**Crystals that contain selenium: band gaps**

For 7 crystals that contain selenium, the band gaps were obtained from PBE+D4 calculations carried out with VASP 6.6.1, and the results are collected in the following table. The underlying structures are those obtained from an earlier relaxation with PBEsol. The mean atomic mass given in the table is derived from the composition rather than from the calculations.

| crystal | structure | mean atomic mass (u) | band gap (eV) |
|---|---|---|---|
| MgCdSeS | R3m | 61.94 | 1.7 |
| Ga2Se3 | P6_122 | 75.27 | 1.1 |
| Cd2SeS | R3m | 83.96 | 0.7 |
| CdSe | zinc blende | 95.69 | 0.6 |
| Te5Se7 | P1 | 99.23 | 0.0 |
| Bi2SeO2 | I4/mmm | 105.79 | 0.5 |
| Hg2TeSe | Pmc2_1 | 151.94 | 0.0 |

Splitting the table into the 3 crystals that contain cadmium and the remainder gives mean band gaps of 1.0 eV and 0.4 eV, respectively. A larger band gap is usually accompanied by a lower mean atomic mass in this table. An exception is Bi2SeO2 compared with Te5Se7. Its band gap is larger: 0.5 eV versus 0.0 eV. Its mean atomic mass is higher: 105.79 u versus 99.23 u.